Below are 6 films that contain magnesium. For each one, VASP calculations at the r2SCAN+D3(BJ) level give the band gap and ionisation energy shown. The structures come from an earlier relaxation with r2SCAN, not with the method used here.

\begin{tabular}{lrrrr}
\hline
crystal & crystal structure & film & band gap (eV) & ionisation energy (eV) \\
\hline
Mg2Si(110) & antifluorite & 4.5 Å & 0.85 & 3.882 \\
MgS(10-10) & P6\_3mc & 10.4 Å & 0.88 & 4.462 \\
MgGeN2(11-20) & R3m & 4.8 Å & 0.99 & 5.309 \\
MgHgSe2(11-20) & R3m & 8.6 Å & 1.75 & 6.079 \\
Mg3HgSe2S2(11-20) & P3m1 & 4.1 Å & 2.96 & 6.308 \\
MgF2(001) & rutile & 7.5 Å & 6.90 & 8.164 \\
\hline
\end{tabular}

The band gap ranges from 0.85 eV for Mg2Si(110) up to 6.90 eV for MgF2(001). The order by band gap and the order by ionisation energy are identical for every crystal in the table.